Listed below are 8 films with (010) faces together with their mean nearest-neighbour distance, band gap, surface energy and ionisation energy. These values were obtained from calculations with PBEsol performed in SIESTA.

```
crystal,crystal structure,film,mean nearest-neighbour distance (Å),band gap (eV),surface energy (J/m²),ionisation energy (eV)
CaF2(010),Pmc2_1,16.7 Å,2.242,5.797,0.754,7.7
CaCl2(010),Pnnm,19.2 Å,2.699,5.174,0.314,7.6
ZrHfO4(010),Cmmm,6.9 Å,1.994,3.572,0.909,7.3
ZrO2(010),Pnma,6.0 Å,1.958,4.746,0.548,7.2
PbF2(010),Pnma,5.8 Å,2.389,4.215,0.499,5.8
Nb2O5(010),Pmmn,13.0 Å,1.876,0.972,0.791,5.6
Bi2O3(010),P2_1/c,8.1 Å,2.167,2.107,0.511,5.0
HfO2(010),P2_1/c,5.2 Å,1.966,2.371,2.749,3.7
```

A tendency was apparent for the ionisation energy to be higher in crystals whose band gap was larger. This did not hold for HfO2(010) and Nb2O5(010). The band gap of HfO2(010), 2.371 eV, exceeded that of Nb2O5(010), 0.972 eV, but the ionisation energy of HfO2(010) was lower, at 3.7 eV against 5.6 eV.

Among the crystals in the table, 5 contain oxygen. Their mean ionisation energy was 5.8 eV, while that of the others was 7.0 eV. The ionisation energy was highest for CaF2(010), at 7.7 eV, and lowest for HfO2(010), at 3.7 eV.